**Computed formation energy, effective electron mass and effective hole mass for crystals of space group Cm that contain oxygen**

Using PBE as implemented in GPAW 26.7.0, we computed the formation energy, effective electron mass and effective hole mass of 9 crystals of space group Cm that contain oxygen. The table below summarizes these values. The mean atomic mass is included for reference and is obtained from the formula alone, not from the calculations.

<table>
<tr><th>crystal</th><th>formation energy (eV/atom)</th><th>mean atomic mass (u)</th><th>electron mass (mₑ)</th><th>hole mass (mₑ)</th></tr>
<tr><td>MgZn4SnO6</td><td>-1.492</td><td>42</td><td>0.400</td><td>2.344</td></tr>
<tr><td>MgZn6CdO8</td><td>-1.505</td><td>41</td><td>0.152</td><td>0.496</td></tr>
<tr><td>In2GeSnO7</td><td>-1.541</td><td>48</td><td>0.218</td><td>2.203</td></tr>
<tr><td>TiSiN2O</td><td>-1.635</td><td>24</td><td>1.852</td><td>1.400</td></tr>
<tr><td>MgZn4O5</td><td>-1.653</td><td>37</td><td>0.188</td><td>0.551</td></tr>
<tr><td>MgZnCdO3</td><td>-1.669</td><td>42</td><td>0.182</td><td>0.564</td></tr>
<tr><td>WMoPb4O10</td><td>-1.703</td><td>79</td><td>1.227</td><td>2.402</td></tr>
<tr><td>MgZn3O4</td><td>-1.724</td><td>36</td><td>0.205</td><td>0.666</td></tr>
<tr><td>ZrTi5N4O6</td><td>-2.348</td><td>30</td><td>1.248</td><td>0.885</td></tr>
</table>

Crystals with a larger effective hole mass tend to have a larger effective electron mass as well. Compare MgZn4SnO6 with TiSiN2O. The effective hole mass is larger for MgZn4SnO6 (2.344 mₑ against 1.400 mₑ), but the effective electron mass of MgZn4SnO6 is smaller (0.400 mₑ against 1.852 mₑ). The 5 crystals that contain zinc have a mean effective electron mass of 0.225 mₑ, while the others average 1.136 mₑ.